We calculate the formation energy and band gap of 15 crystals of space group R-3 with HSE06, using VASP 6.6.1, and collect the results in the table below.

<table>
<tr><th>crystal</th><th>formation energy (eV/atom)</th><th>band gap (eV)</th></tr>
<tr><td>Y2ZnNiO6</td><td>-2.384</td><td>2.62</td></tr>
<tr><td>ZnSnO3</td><td>-1.603</td><td>3.37</td></tr>
<tr><td>HfCdO3</td><td>-2.672</td><td>4.58</td></tr>
<tr><td>MgZrO3</td><td>-3.267</td><td>6.32</td></tr>
<tr><td>TiZnO3</td><td>-2.567</td><td>4.85</td></tr>
<tr><td>MgNiO3</td><td>-1.575</td><td>3.12</td></tr>
<tr><td>MgGeSe3</td><td>-0.561</td><td>0.58</td></tr>
<tr><td>HfZnO3</td><td>-2.769</td><td>5.73</td></tr>
<tr><td>InAsF6</td><td>-2.176</td><td>5.03</td></tr>
<tr><td>ZrNiO3</td><td>-2.693</td><td>4.72</td></tr>
<tr><td>Sr2ScBiO6</td><td>-2.519</td><td>3.94</td></tr>
<tr><td>La2MgGeO6</td><td>-3.009</td><td>6.14</td></tr>
<tr><td>ZnGeO3</td><td>-1.679</td><td>4.45</td></tr>
<tr><td>La2MgTiO6</td><td>-3.453</td><td>5.02</td></tr>
<tr><td>Ba2LaTaO6</td><td>-3.243</td><td>5.17</td></tr>
</table>

For band gap, the values run between 0.58 eV for MgGeSe3 and 6.32 eV for MgZrO3. In most cases, a higher formation energy goes together with a smaller band gap.

Compare InAsF6 with HfCdO3: InAsF6 has the higher formation energy, -2.176 eV/atom against -2.672 eV/atom, while its band gap of 5.03 eV is larger than the 4.58 eV of HfCdO3. For the 3 crystals that contain lanthanum, the mean band gap is 5.44 eV. For all others it is 4.11 eV.

Whether all of these crystals can be made remains open, since calculations of this kind do not show it. Some exist only on paper.